# Silicon-doped crystals: change in volume per atom and maximum gap near the Fermi level

The change in volume per atom and maximum gap near the Fermi level given here for 7 silicon-doped crystals are results of rVV10 calculations carried out with the unnamed code.

```json
[
  {"crystal": "BiSbAs2O8", "crystal structure": "Pm", "defect": "Si-doped, cell of 36 atoms", "change in volume (%)": -1.92, "max. gap near the Fermi level (eV)": 2.83},
  {"crystal": "As2S3", "crystal structure": "C2/m", "defect": "Si-doped, cell of 30 atoms", "change in volume (%)": -0.62, "max. gap near the Fermi level (eV)": 0.86},
  {"crystal": "Al2GaTe3", "crystal structure": "C2/m", "defect": "Si-doped, cell of 36 atoms", "change in volume (%)": -0.50, "max. gap near the Fermi level (eV)": 0.86},
  {"crystal": "TiPBr", "crystal structure": "P3m1", "defect": "Si-doped, cell of 27 atoms", "change in volume (%)": -0.54, "max. gap near the Fermi level (eV)": 0.72},
  {"crystal": "BP", "crystal structure": "R3m", "defect": "Si-doped, cell of 50 atoms", "change in volume (%)": -0.40, "max. gap near the Fermi level (eV)": 0.49},
  {"crystal": "MoSe2", "crystal structure": "P6_3/mmc", "defect": "Si-doped, cell of 24 atoms", "change in volume (%)": 0.08, "max. gap near the Fermi level (eV)": 0.32},
  {"crystal": "WSe2", "crystal structure": "P6_3/mmc", "defect": "Si-doped, cell of 24 atoms", "change in volume (%)": 0.21, "max. gap near the Fermi level (eV)": 0.21}
]
```

A tendency is seen for the maximum gap near the Fermi level to be smaller in crystals whose change in volume per atom is larger. This does not hold for Si-doped Al2GaTe3 and Si-doped TiPBr. The change in volume per atom of Si-doped Al2GaTe3 is larger, −0.50 % against −0.54 %, while its maximum gap near the Fermi level is larger, 0.86 eV against 0.72 eV. The largest maximum gap near the Fermi level in the table is found for Si-doped BiSbAs2O8 (2.83 eV), the smallest for Si-doped WSe2 (0.21 eV).